### Work function and density of states near the Fermi level of films with (100) faces

This table covers 13 films with (100) faces. For each, the work function and density of states near the Fermi level were computed with MS2. GPAW was used. The crystal structures were relaxed beforehand with PBE. This is a different method.

\begin{tabular}{lrrrr}
\hline
crystal & crystal structure & film & work function (eV) & DOS within 0.2 eV of the Fermi level (states/eV per atom) \\
\hline
ZrPtGe2(100) & Pmn2\_1 & 8.2 Å & 4.164 & 0.51 \\
CoPtSiGe(100) & P2\_1 & 4.8 Å & 4.806 & 0.81 \\
LiSc2Ga2(100) & P4/mbm & 6.9 Å & 3.476 & 1.12 \\
InBi(100) & P4/nmm & 14.9 Å & 4.129 & 0.42 \\
CoNi3Si3Sn(100) & – & 8 Å, Sn at the surface & 4.750 & 0.37 \\
Al4CuPt(100) & I422 & 12.3 Å & 4.358 & 0.43 \\
CoNi3Si4(100) & – & 8 Å, Si at the surface & 5.149 & 0.43 \\
BaSn(100) & Cmcm & 8.1 Å & 3.198 & 1.09 \\
Au3Bi(100) & Pmmn & 7.0 Å & 4.613 & 0.43 \\
NaAlGe(100) & P4/nmm & 10.5 Å & 3.528 & 0.17 \\
GaBi(100) & P4/nmm & 9.3 Å & 4.119 & 0.41 \\
NiPdGe2(100) & Pmn2\_1 & 7.1 Å & 4.598 & 0.47 \\
ZrAl3(100) & I4/mmm & 6.0 Å & 4.309 & 0.67 \\
\hline
\end{tabular}

For these crystals, the density of states near the Fermi level cannot be told from the work function. No clear relation is found. Of all entries, the density of states near the Fermi level of LiSc2Ga2(100) is highest (1.12 states/eV per atom). That of NaAlGe(100) is lowest (0.17 states/eV per atom).